This table gives calculated values of minimum direct gaps for 15 crystals that contain scandium. The calculations were done with PBEsol in Quantum ESPRESSO 7.5. The crystal structures used here had already been relaxed with PBE, which is a different method. The mean atomic mass in the table is not a result of the calculations. It follows directly from the chemical formula.

| crystal | mean atomic mass (u) | minimum direct gap (eV) |
|---|---|---|
| ScAl2BN4 (Pm) | 20.7 | 3.2 |
| ScAlO3 (R32) | 24.0 | 4.4 |
| Sc3AlO6 (Cm) | 25.8 | 3.7 |
| Sc3Al4GaN8 (R-3m) | 26.5 | 1.3 |
| Ca3Sc2N4 (C2/c) | 29.6 | 2.4 |
| Sc4InB2N7 (Cm) | 29.6 | 0.8 |
| ScGaO3 (C2/m) | 32.5 | 3.2 |
| Sc2InBN4 (P3m1) | 33.9 | 1.0 |
| Sc4In3N7 (R-3m) | 44.5 | 0.9 |
| LaScO3 (Pnma) | 46.4 | 3.9 |
| ScInN2 (Cm) | 46.9 | 1.4 |
| ScTaO4 (Cmmm) | 48.3 | 2.5 |
| Sr2ScTaO6 (Pmm2) | 49.7 | 1.7 |
| Ba2ScNbO6 (Fm-3m) | 50.9 | 2.7 |
| Ba2ScTaO6 (Pmm2) | 59.7 | 1.6 |

The minimum direct gap ranges from 0.8 eV for Sc4InB2N7 up to 4.4 eV for ScAlO3. If you compare the mean atomic mass with the minimum direct gap, you will not find any clear pattern here.